This table covers 9 point defects in crystals that contain zinc. The columns give distance to the site's neighbours and change in volume per atom, calculated with PET-MAD-S 1.6+D3(BJ) in UPET 0.3.1.

| crystal | crystal structure | defect | mean distance to neighbours (Å) | change in volume (%) |
|---|---|---|---|---|
| ZnCdTe2 | R3m | 25% Al | 2.6722 | -1.5 |
| Zn2SeS | R3m | P-doped, cell of 28 atoms | 2.2818 | -0.6 |
| Zn5HgSe3S3 | P3m1 | Cu-doped, cell of 36 atoms | 2.3789 | -0.5 |
| ZnS | P6_3mc | 4.17% P | 2.2794 | 0.3 |
| TiZnAs2S8 | C2 | 12.5% P | 2.2248 | 0.6 |
| ZnTe | zinc blende | Hg-doped, cell of 32 atoms | 2.7943 | 1.3 |
| ZnSe | I-4m2 | Bi-doped, −1% biaxial strain in the (001) plane, cell of 32 atoms | 2.5853 | 1.6 |
| MgZnCd2S4 | Pm | 12.5% Cl, −1.2% biaxial strain in the (001) plane | 2.6696 | 2.3 |
| MgZnO2 | Cm | 25% La, −2% biaxial strain in the (10-10) plane | 2.2362 | 7.5 |

Sorting by change in volume per atom gives no clear order in the distance to the site's neighbours. The mean distance to the site's neighbours is 2.3669 Å for the 5 crystals that contain sulfur. It is 2.5720 Å for the rest.